The table below covers 6 elemental crystals and gives the density, volume per atom and Drude plasma energy of each. LDA calculations in SIESTA 5.4.2 supply every value.

| crystal | structure | density (g/cm³) | volume per atom (Å³) | Drude plasma energy (eV) |
|---|---|---|---|---|
| Ir | fcc | 23.001 | 13.877 | 10.943 |
| W | bcc | 19.813 | 15.408 | 8.086 |
| Tl | bcc | 12.245 | 27.717 | 8.991 |
| Bi | hcp | 11.432 | 30.356 | 9.403 |
| Ag | hcp | 11.207 | 15.983 | 9.349 |
| Mo | bcc | 10.522 | 15.143 | 9.049 |

The volume per atom and the Drude plasma energy show no clear relation in this table. At 10.943 eV, the Drude plasma energy of Ir is the highest in the table. W sits at the other end with 8.086 eV. For the 3 crystals that have the bcc structure, the Drude plasma energy averages 8.709 eV, compared with 9.898 eV for the rest.